Computed mean nearest-neighbour distance, Debye temperature and bulk modulus of crystals of three elements

The values of mean nearest-neighbour distance, Debye temperature and bulk modulus below were calculated, not measured. They cover 7 crystals of three elements and were obtained with r2SCAN in VASP 6.6.1.

| crystal | structure | mean nearest-neighbour distance (Å) | elastic Debye temperature (K) | bulk modulus (GPa) |
|---|---|---|---|---|
| Sc2AlN3 | I4/mmm | 2.087 | 955.59 | 218.44 |
| GaIn3N4 | Pm-3m | 2.289 | 536.75 | 194.55 |
| ScNiP | half-Heusler | 2.449 | 526.47 | 129.28 |
| Al4SbAs3 | Pmm2 | 2.487 | 372.88 | 70.00 |
| CdSnP2 | I-42d | 2.537 | 291.23 | 65.34 |
| CaSnPb2 | P4/mmm | 3.438 | 163.80 | 44.00 |
| Ga2HgTe4 | I-42m | 2.684 | 168.80 | 32.24 |

For the mean nearest-neighbour distance, Sc2AlN3 marks the low end of the table and CaSnPb2 the high end. Every pair of crystals is ordered one way by the Debye temperature and the other way by the mean nearest-neighbour distance.